Results for films with (001) faces that contain oxygen: ionisation energy, minimum direct gap and electron affinity

Below are ionisation energy, minimum direct gap and electron affinity of 12 films with (001) faces that contain oxygen, all computed with HSE06@PBE using GPAW 26.7.0. All crystal structures had been relaxed with r2SCAN before these calculations.

| crystal | crystal structure | film | ionisation energy (eV) | minimum direct gap (eV) | electron affinity (eV) |
|---|---|---|---|---|---|
| MgO(001) | rock salt | 4.2 Å | 6.53 | 4.93 | 1.6 |
| YNbO4(001) | P2/c | 5.3 Å | 8.45 | 6.04 | 2.4 |
| SrWO4(001) | I4_1/a | 11.8 Å | 8.39 | 6.19 | 2.2 |
| BiPO4(001) | Cmcm | 14.4 Å | 8.25 | 5.31 | 2.9 |
| ZrHfO4(001) | P-42_1m | 6.4 Å | 7.54 | 5.93 | 1.7 |
| Ga2O3(001) | C2/m | 22.6 Å | 8.12 | 2.92 | 5.2 |
| Ge2SnO6(001) | C2/c | 7.9 Å | 8.54 | 2.76 | 5.9 |
| Na2Be2O3(001) | P2_1/c | 12.3 Å | 5.96 | 4.59 | 1.4 |
| Al4GeO8(001) | C2/m | 22.7 Å | 7.89 | 3.99 | 3.9 |
| AgReO4(001) | I4_1/a | 11.3 Å | 8.44 | 3.92 | 4.7 |
| SiO2(001) | C2/c | 3.4 Å | 9.73 | 6.87 | 3.0 |
| SnO2(001) | Pbcn | 5.3 Å | 8.64 | 2.39 | 6.2 |

SiO2(001) shows the largest minimum direct gap here (6.87 eV), while SnO2(001) shows the smallest (2.39 eV). A larger electron affinity mostly goes with a smaller minimum direct gap.

This does not hold for SiO2(001) and Na2Be2O3(001). Although SiO2(001) has the larger electron affinity (3.0 eV against 1.4 eV), its minimum direct gap of 6.87 eV is larger than the 4.59 eV of Na2Be2O3(001). Likewise, YNbO4(001) has a larger electron affinity than MgO(001) (2.4 eV versus 1.6 eV) but a larger minimum direct gap (6.04 eV versus 4.93 eV).